**Table of densities for crystals of space group R-3m**

This exercise uses calculated data for 14 crystals of space group R-3m. The table gives densities, obtained with SevenNet-0+D3(BJ) in SevenNet 0.13.0. Note on the mass column: it comes from the formula alone, not from the calculations.

| crystal | density (g/cm³) | mean atomic mass (u) |
|---|---|---|
| TiSi3O8 | 1.908 | 21.68 |
| K2BrCl | 2.446 | 48.39 |
| SrCaF4 | 3.738 | 33.95 |
| SnS2 | 4.471 | 60.94 |
| BaSrF4 | 4.502 | 50.16 |
| Sb2S3 | 4.776 | 67.94 |
| NaLaO2 | 5.062 | 48.47 |
| Y4HfTi3O14 | 5.617 | 40.99 |
| La3YZr4O14 | 5.835 | 49.75 |
| RbLuSe2 | 6.021 | 104.59 |
| Sb2Se3 | 6.060 | 96.09 |
| Sb2Te3 | 6.636 | 125.26 |
| NaBiO2 | 7.340 | 65.99 |
| CuBiO2 | 7.348 | 76.13 |

The highest density in the table belongs to CuBiO2, at 7.348 g/cm³. The lowest belongs to TiSi3O8, at 1.908 g/cm³. Next we compare the density with the mean atomic mass. Crystals with a higher density mostly have a higher mean atomic mass as well. An example against the trend is Y4HfTi3O14 compared with SnS2. With 5.617 g/cm³ against 4.471 g/cm³, Y4HfTi3O14 has the higher density. Its mean atomic mass, however, is lower: 40.99 u against 60.94 u. The density of a crystal is its mean atomic mass divided by its volume per atom. For SnS2 the mean atomic mass is the larger one. Its volume per atom, however, is 22.6 Å³, compared with 12.1 Å³ for Y4HfTi3O14. This larger volume makes SnS2 the less dense of the two. Next, compare La3YZr4O14 with Sb2S3. This comparison also goes against the tendency. The density is 5.835 g/cm³ for La3YZr4O14 and 4.776 g/cm³ for Sb2S3, so the density of La3YZr4O14 is higher. The mean atomic mass is 49.75 u for La3YZr4O14 and 67.94 u for Sb2S3. Thus the mean atomic mass of La3YZr4O14 is lower than that of Sb2S3. Why is Sb2S3 less dense than La3YZr4O14? It is not because its atoms are lighter, since they are heavier. Its atoms simply occupy more space: 23.6 Å³ for Sb2S3 against 14.2 Å³ for La3YZr4O14. That difference in volume accounts for the lower density. Look at Sb2S3 4.776 g/cm³, Sb2Se3 6.060 g/cm³, Sb2Te3 6.636 g/cm³. The crystals differ only in one element, which descends its group. The density increases throughout.